For 9 crystals of space group I4/mmm I computed the densities of states near the Fermi level with PBE in FLEUR MaX-R8.1, and the results are collected in the table below. The crystal structures were relaxed beforehand with PBEsol. The mean atomic mass in the table is not a calculated result but follows directly from the formula.

```
crystal    DOS within 0.2 eV of the Fermi level (states/eV per atom)  mean atomic mass (u)
YSc2InAs4                                                        0.2                  74.2
MgFe2O3                                                          0.3                  30.7
HfAu2                                                            0.5                 190.8
ZrAu2                                                            0.5                 161.7
TiAu2                                                            0.6                 147.3
Al3Mo                                                            0.7                  44.2
Rb                                                               0.9                  85.5
Al2Mo                                                            0.9                  50.0
ZrNb2                                                            1.5                  92.3
```

In this table the mean atomic mass and the density of states near the Fermi level show no clear relation to each other. The density of states near the Fermi level spans from 0.2 states/eV per atom for YSc2InAs4 up to 1.5 states/eV per atom for ZrNb2.